The following table holds the elastic constant C11 and elastic constant C12 of 17 crystals that contain silver. The values come from calculations in UPET 0.3.1 with PET-MAD-S 1.6.

```json
[
  {"crystal": "K2AgBr3", "structure": "P-3m1", "C11 (GPa)": 30, "C12 (GPa)": 19.5},
  {"crystal": "CuAgBr2", "structure": "R3m", "C11 (GPa)": 45, "C12 (GPa)": 34.0},
  {"crystal": "YAlAg2H8", "structure": "I-4", "C11 (GPa)": 67, "C12 (GPa)": 37.4},
  {"crystal": "InAgSe2", "structure": "P4/nmm", "C11 (GPa)": 85, "C12 (GPa)": 40.9},
  {"crystal": "MgAg2GeSe4", "structure": "I-4", "C11 (GPa)": 59, "C12 (GPa)": 43.1},
  {"crystal": "YInAg2H8", "structure": "I-4", "C11 (GPa)": 64, "C12 (GPa)": 49.8},
  {"crystal": "Cu2AgPSe4", "structure": "I-42m", "C11 (GPa)": 83, "C12 (GPa)": 55.6},
  {"crystal": "Lu3ScAg4", "structure": "Im-3m", "C11 (GPa)": 103, "C12 (GPa)": 56.6},
  {"crystal": "AgSe", "structure": "zinc blende", "C11 (GPa)": 61, "C12 (GPa)": 57.8},
  {"crystal": "Ag3Sn", "structure": "Cu3Au type", "C11 (GPa)": 87, "C12 (GPa)": 63.2},
  {"crystal": "BaGaAgF6", "structure": "P312", "C11 (GPa)": 78, "C12 (GPa)": 69.3},
  {"crystal": "InAg3", "structure": "Fm-3m", "C11 (GPa)": 73, "C12 (GPa)": 75.7},
  {"crystal": "InCuAgAu", "structure": "P3m1", "C11 (GPa)": 104, "C12 (GPa)": 83.0},
  {"crystal": "Ag3Sb", "structure": "Cu3Au type", "C11 (GPa)": 129, "C12 (GPa)": 85.1},
  {"crystal": "GaAgAu2", "structure": "F-43m", "C11 (GPa)": 75, "C12 (GPa)": 101.4},
  {"crystal": "CuAgPdSn", "structure": "F-43m", "C11 (GPa)": 100, "C12 (GPa)": 106.4},
  {"crystal": "CuAgPdGe", "structure": "F-43m", "C11 (GPa)": 115, "C12 (GPa)": 121.4}
]
```

Crystals with a higher elastic constant C12 tend to have a higher elastic constant C11. Compared with Lu3ScAg4, GaAgAu2 has a higher elastic constant C12 (101.4 GPa against 56.6 GPa) but an elastic constant C11 that is lower (75 GPa against 103 GPa). This pair runs against the tendency. The comparison of AgSe with InAgSe2 gives a further exception. Although the elastic constant C12 of AgSe is higher (57.8 GPa against 40.9 GPa), its elastic constant C11 is lower than that of InAgSe2 (61 GPa against 85 GPa). Of all entries, Ag3Sb has the highest elastic constant C11 (129 GPa) and K2AgBr3 the lowest elastic constant C11 (30 GPa).